For 10 crystals of space group P-3m1 that contain fluorine, the density and volume per atom were calculated with SevenNet-l3i5, using SevenNet. The results are given in the table below. Unlike the other columns, the mean atomic mass comes from the formula alone, not from the calculations.

\begin{tabular}{lrrr}
\hline
crystal & density (g/cm³) & mean atomic mass (u) & volume per atom (Å³) \\
\hline
SrCa2F6 & 3.490 & 31 & 14.898 \\
BaCa2F6 & 3.799 & 37 & 16.101 \\
SrMg2F6 & 3.694 & 28 & 12.496 \\
Cs4NbPtF12 & 4.420 & 58 & 21.864 \\
Dy2CF2 & 8.326 & 75 & 14.958 \\
Sc3C2F & 3.682 & 30 & 13.373 \\
SrCd2F6 & 5.328 & 47 & 14.768 \\
Cd2HgF6 & 6.994 & 60 & 14.230 \\
NaLi2F3 & 2.619 & 16 & 9.921 \\
Lu2YF9 & 5.914 & 51 & 14.270 \\
\hline
\end{tabular}

In most cases, a higher mean atomic mass goes together with a higher density. One exception: SrCa2F6 has a higher mean atomic mass than SrMg2F6 (31 u against 28 u), while the density of SrCa2F6 is lower (3.490 g/cm³ against 3.694 g/cm³). Although the atoms of SrCa2F6 are heavier than those of SrMg2F6, SrCa2F6 is the less dense crystal. Density is the mean atomic mass over the volume per atom, and the volume per atom of SrCa2F6 (14.898 Å³) is enough above that of SrMg2F6 (12.496 Å³) to account for the difference.